For 11 point defects in crystals that contain magnesium I computed substitution energy and distance to the site's neighbours at the PBEsol level in VASP. The table gives the values.

```
crystal     crystal structure                                                                 defect  substitution energy (eV)  mean distance to neighbours (Å)
MgZnCd3Te5                R3m                                             Cl-doped, cell of 30 atoms                      0.11                           2.8020
MgAl2Cu                  Cmcm                                             Fe-doped, cell of 32 atoms                      0.34                           2.5169
Mg3ZnS4                 P-6m2                                             In-doped, cell of 32 atoms                      0.89                           2.6633
MgAg3                  I4/mmm                                             Cd-doped, cell of 32 atoms                      0.49                           2.9008
MgTiAu2Ge2                R3m                                             Sb-doped, cell of 24 atoms                      0.47                           2.9617
MgCd2SeS2                  Cm  Cl-doped, −2.4% biaxial strain in the (11-20) plane, cell of 24 atoms                      0.72                           2.6657
MgZnSe2                 I-42d                                             Sb-doped, cell of 32 atoms                      4.04                           2.8173
Mg2SiSnN4                 I-4                                             Bi-doped, cell of 32 atoms                      5.14                           2.3664
MgZnCdO3                 P3m1                                              F-doped, cell of 24 atoms                     -0.03                           2.3348
Mg3CdS4                   R3m    Cu-doped, −1.5% biaxial strain in the (111) plane, cell of 32 atoms                      1.72                           2.2981
Mg2Pt3O8                 R-3m                                             Bi-doped, cell of 26 atoms                      4.21                           2.3413
```

No clear connection between the substitution energy and the distance to the site's neighbours shows up in these results. All defects are taken as neutral. Their energies refer to atoms exchanged with the pure elements.